# Arsenic vacancies in crystals that contain arsenic: defect formation energy, maximum shift of a host atom and outward shift of the neighbours

The table below lists defect formation energy, maximum shift of a host atom and outward shift of the neighbours for 16 arsenic vacancies in crystals that contain arsenic. These are calculated values, obtained with PBE using VASP.

```
crystal      crystal structure                                                                                 defect  defect formation energy (eV)  max. shift of a host atom (Å)  mean outward shift of neighbours (Å)
AlGaAsN                   P3m1                                   As vacancy (next to 3 Al and 1 Ga), cell of 31 atoms                          1.10                           0.45                                 −0.19
B2SbAs                     R3m                                                           As vacancy, cell of 27 atoms                          5.38                           0.32                                  0.23
Al4SbAsP2                P-42m                                                           As vacancy, cell of 31 atoms                          3.06                           0.51                                 −0.26
Al3In3As5P                Pmm2                                             As vacancy (site 5 of 5), cell of 23 atoms                          3.60                           0.94                                 −0.12
Al2GaAs2P                 P3m1  As vacancy (next to 4 Al), +1.5% biaxial strain in the (0001) plane, cell of 23 atoms                          3.85                           0.46                                 −0.18
Ga2In2SbAs3                 Cm                                             As vacancy (site 3 of 3), cell of 31 atoms                          2.01                           1.14                                 −0.19
Al2Ga2As3P                  Cm                                             As vacancy (site 3 of 3), cell of 31 atoms                          3.73                           0.70                                 −0.18
GaInAsP                   P3m1                                             As vacancy (site 3 of 3), cell of 35 atoms                          1.76                           0.44                                 −0.21
Al2In3As5                   Cm                                             As vacancy (site 1 of 5), cell of 29 atoms                          2.67                           0.52                                 −0.27
NaCuAs                P6_3/mmc                                                           As vacancy, cell of 23 atoms                          1.53                           0.35                                  0.35
AlIn2As3                 I-4m2                                   As vacancy (next to 2 Al and 2 In), cell of 29 atoms                          2.96                           0.58                                 −0.06
GaIn2As3                  P3m1                                   As vacancy (next to 3 Ga and 1 In), cell of 23 atoms                          2.43                           0.77                                 −0.06
AlGa5As3P3                  Pm                                             As vacancy (site 2 of 3), cell of 23 atoms                          3.12                           0.60                                 −0.17
KMgAs                   P4/nmm                                                           As vacancy, cell of 23 atoms                          3.61                           0.07                                 −0.02
Ba2As2Se5                 P2_1                                             As vacancy (site 4 of 4), cell of 35 atoms                          1.38                           0.78                                  0.25
In3AsP2                  I-4m2                                                           As vacancy, cell of 29 atoms                          2.34                           0.40                                 −0.34
```

Comparing the maximum shift of a host atom with the defect formation energy across the table, no obvious trend shows up. The highest defect formation energy in the table belongs to the As vacancy in B2SbAs (5.38 eV), and the lowest to the As vacancy in AlGaAsN (1.10 eV).